### Comparing minimum direct gap and effective electron mass across crystals of space group R3m

This table covers 10 crystals of space group R3m. For each one it gives the minimum direct gap and effective electron mass. We calculated these with PBE+D3, using CP2K.

```
crystal     minimum direct gap (eV)  electron mass (mₑ)
Al6GaN7                        3.28               0.380
LiBrO3                         3.21               1.752
CuCSN                          2.48               1.395
Al2SeS                         2.32               0.471
CuSeCN                         2.07               0.515
CuTeCN                         1.53               0.729
Zn3Cd5SeS7                     1.13               0.126
HgPbTe2                        0.76               0.259
In2SeS                         0.45               0.105
Al2In3As4P                     0.31               0.035
```

The effective electron mass and the minimum direct gap tend to rise together. A crystal with a larger effective electron mass usually has a larger minimum direct gap too. An exception is CuTeCN. Its effective electron mass is larger than that of Al6GaN7, at 0.729 mₑ against 0.380 mₑ. Its minimum direct gap is smaller, though, at 1.53 eV against 3.28 eV. Of all the crystals, LiBrO3 has the largest effective electron mass (1.752 mₑ). Al2In3As4P has the smallest effective electron mass (0.035 mₑ).

These calculations do not show whether all of these crystals can be made. Some of them exist only on paper.